# Distance to the site's neighbours, change in volume per atom and substitution energy of titanium-doped crystals

Below, the distance to the site's neighbours, change in volume per atom and substitution energy of 12 titanium-doped crystals are shown. These values were obtained from MACE-MPA-0 calculations in MACE.

```
crystal    crystal structure                      defect  mean distance to neighbours (Å)  change in volume (%)  substitution energy (eV)
Y2Si2O7                 C2/m  Ti-doped, cell of 44 atoms                           2.0621                -3.033                     2.547
MgCu4Sn                F-43m  Ti-doped, cell of 24 atoms                           2.9397                -1.193                     0.422
HfZn2            cubic Laves  Ti-doped, cell of 24 atoms                           3.0460                -1.028                     0.053
ScAg               CsCl type  Ti-doped, cell of 32 atoms                           2.9334                -1.018                     0.971
Hf2CN                  P-3m1  Ti-doped, cell of 36 atoms                           2.2656                -0.824                     0.464
NbN                NiAs type  Ti-doped, cell of 36 atoms                           2.1908                -0.753                    -1.369
Hf5Si3N             P6_3/mcm  Ti-doped, cell of 36 atoms                           2.6969                -0.657                    -0.206
InSb             zinc blende  Ti-doped, cell of 32 atoms                           2.7320                -0.629                     0.794
TaNbN2                Cmc2_1  Ti-doped, cell of 32 atoms                           2.2158                -0.594                    -0.681
TaNb3Al12               Pmmm  Ti-doped, cell of 32 atoms                           2.7929                -0.007                     0.117
Nb3Mo13                Pm-3m  Ti-doped, cell of 32 atoms                           2.7645                 0.159                    -0.425
BN                  wurtzite  Ti-doped, cell of 48 atoms                           1.8407                 3.887                     6.085
```

A clear link between change in volume per atom and substitution energy is not seen here. At the top of the range in substitution energy stands Ti-doped BN, with 6.085 eV. At the bottom stands Ti-doped NbN, with -1.369 eV.

All defects are taken as neutral, and their energies refer to atoms exchanged with the pure elements.